Below: electron affinity, minimum direct gap and ionisation energy for 11 films that contain gallium, as calculated with HSE06@PBE in GPAW. Structures used here came from an earlier relaxation with r2SCAN.

| crystal | crystal structure | film | electron affinity (eV) | minimum direct gap (eV) | ionisation energy (eV) |
|---|---|---|---|---|---|
| AlGaBAs3(11-20) | P3m1 | 5.8 Å | 4.01 | 0.93 | 4.9 |
| SrGaSiH(11-20) | P3m1 | 4.2 Å | 2.96 | 1.59 | 4.1 |
| AlGa2Sb3(11-20) | P3m1 | 8.8 Å | 3.73 | 1.62 | 5.0 |
| GaAs(10-10) | wurtzite | 10.3 Å | 3.60 | 1.64 | 5.2 |
| AlGa2P3(100) | C2 | 17.3 Å | 4.03 | 1.84 | 5.9 |
| Ga5As3P2(100) | Imm2 | 3.9 Å | 3.40 | 2.40 | 5.8 |
| AlGa3P2N2(010) | Cm | 7.0 Å | 3.46 | 2.63 | 6.1 |
| GaInP2(11-20) | P3m1 | 4.0 Å | 3.50 | 2.70 | 6.1 |
| GaInO3(11-20) | R3c | 7.9 Å | 5.26 | 2.88 | 8.1 |
| ZnGa2S4(101) | I-42m | 18.6 Å | 4.06 | 3.01 | 7.1 |
| AlGaO3(010) | Cc | 5.6 Å | 3.49 | 4.94 | 8.4 |

The table showed a tendency for the ionisation energy to be higher in crystals whose minimum direct gap was larger. SrGaSiH(11-20) and AlGaBAs3(11-20) were one exception. Although SrGaSiH(11-20) had the larger minimum direct gap (1.59 eV, against 0.93 eV for AlGaBAs3(11-20)), its ionisation energy of 4.1 eV was lower than the 4.9 eV of AlGaBAs3(11-20). Averaged over the 3 crystals that contain arsenic, the minimum direct gap was 1.66 eV, against 2.65 eV for the rest.